Here we look at 10 crystals of two elements. Their volume per atom, Young's modulus and density were calculated in SIESTA 5.4.2 with optB88-vdW, and the table below shows the results.

\begin{tabular}{lrrrr}
\hline
crystal & structure & volume per atom (Å³) & Young's modulus (GPa) & density (g/cm³) \\
\hline
CoPt3 & Cu3Au type & 14.7 & 217.63 & 18.1 \\
Pt3Sn & Cu3Au type & 17.0 & 159.54 & 17.2 \\
WSe2 & P6\_3/mmc & 21.3 & 89.94 & 8.9 \\
InAs & zinc blende & 30.0 & 61.13 & 5.3 \\
CdS & wurtzite & 26.0 & 42.94 & 4.6 \\
SiSe2 & Ibam & 28.6 & 19.17 & 3.6 \\
ScP & rock salt & 18.7 & 165.84 & 3.4 \\
Mg2Ge & antifluorite & 22.1 & 102.72 & 3.0 \\
Mg2Si & antifluorite & 21.7 & 112.75 & 2.0 \\
LiMg & CsCl type & 20.2 & 48.47 & 1.3 \\
\hline
\end{tabular}

Of all the crystals here, CoPt3 has the highest Young's modulus (217.63 GPa), while SiSe2 has the lowest (19.17 GPa). If you plot the Young's modulus against the volume per atom, most points follow a falling trend, so a larger volume per atom usually means a lower Young's modulus. Contrary to this tendency, Mg2Ge has a larger volume per atom than LiMg (22.1 Å³ against 20.2 Å³), while its Young's modulus is higher (102.72 GPa against 48.47 GPa). A further exception is InAs. Its volume per atom of 30.0 Å³ is larger than that of CdS, which has 26.0 Å³, but its Young's modulus is higher, at 61.13 GPa compared with 42.94 GPa.